The following table gives maximum atomic spin moments for 10 crystals of space group I4/m. These are calculated values, obtained with the unnamed plane-wave code at the HSE06 level. Structural relaxation was carried out separately, with PBEsol, prior to these calculations. The mean atomic mass column comes from the formula alone and involves no calculation.

| crystal | mean atomic mass (u) | max. spin moment of an atom (μB) |
|---|---|---|
| Sr2HfRuO6 | 55.1 | 1.17 |
| Sr2FePbO6 | 53.4 | 3.47 |
| Sr2RuSnO6 | 49.1 | 1.20 |
| Sr2NiTeO6 | 45.8 | 1.72 |
| Sr2ZrRuO6 | 46.4 | 1.17 |
| Ca2ZrRuO6 | 36.8 | 1.17 |
| Sr2CuTeO6 | 46.2 | 0.77 |
| CuPb2TeO6 | 70.2 | 0.76 |
| Sr2TiMoO6 | 41.5 | 0.91 |
| Sr2MnTeO6 | 45.4 | 4.13 |

In this table there is no clear relationship between maximum atomic spin moment and mean atomic mass.